## Calculated elastic constant C44 and bulk modulus for crystals with the bcc structure

In this section we look at 10 crystals with the bcc structure, whose elastic constant C44 and bulk modulus were calculated with PET-OMAD-S in UPET 0.3.1 and are given in the table below.

```
crystal	C44 (GPa)	bulk modulus (GPa)
Na	6.13	8
Li	9.83	13
Tl	13.38	34
Sr	15.09	12
Ca	16.39	17
Sb	16.74	68
Bi	20.63	58
Ta	29.54	177
Mo	75.31	259
W	126.57	295
```

The table suggests that the elastic constant C44 generally follows the bulk modulus: crystals whose bulk modulus is higher mostly have an elastic constant C44 that is higher too. Li is one case that doesn't fit. Its bulk modulus of 13 GPa is higher than the 12 GPa of Sr. Its elastic constant C44 of 9.83 GPa is lower than the 15.09 GPa of Sr. Of the crystals in the table, W has the highest elastic constant C44, 126.57 GPa, and Na the lowest, 6.13 GPa.